# Maximum zone-centre phonon frequency without LO shift and elastic constant C12 of crystals that contain aluminium

For 10 crystals that contain aluminium, the maximum zone-centre phonon frequency without LO shift and elastic constant C12 were calculated with MACE-MPA-0 using MACE, and the results are collected in the table.

| crystal | max. phonon at Γ, no LO shift (cm⁻¹) | C12 (GPa) |
|---|---|---|
| Al2Cu3Rh3 (R-3m) | 265.83 | 159.22 |
| Nb4VAlN6 (P3m1) | 682.36 | 200.61 |
| Y2ScAlO6 (R3) | 620.69 | 137.22 |
| Sc4AlN5 (R-3m) | 669.76 | 117.32 |
| Al2CoAg (P4mm) | 293.57 | 125.61 |
| AlGaIn2Sb4 (P-4m2) | 282.32 | 19.39 |
| AlAgGe (half-Heusler) | 221.09 | 63.44 |
| YbLaAl2O6 (P-3m1) | 716.29 | 92.19 |
| Al3CoNiRu (P4mm) | 341.06 | 132.02 |
| InAlN2 (P3m1) | 706.33 | 101.82 |

Of the crystals in the table, Nb4VAlN6 had the highest elastic constant C12, at 200.61 GPa, and AlGaIn2Sb4 the lowest elastic constant C12, at 19.39 GPa. In this table, the maximum zone-centre phonon frequency without LO shift and the elastic constant C12 showed no clear relation. With a maximum zone-centre phonon frequency without LO shift of 682.36 cm⁻¹ for Nb4VAlN6 and 669.76 cm⁻¹ for Sc4AlN5, the two crystals were close in maximum zone-centre phonon frequency without LO shift, yet their elastic constant C12 came out clearly apart, at 200.61 GPa and 117.32 GPa.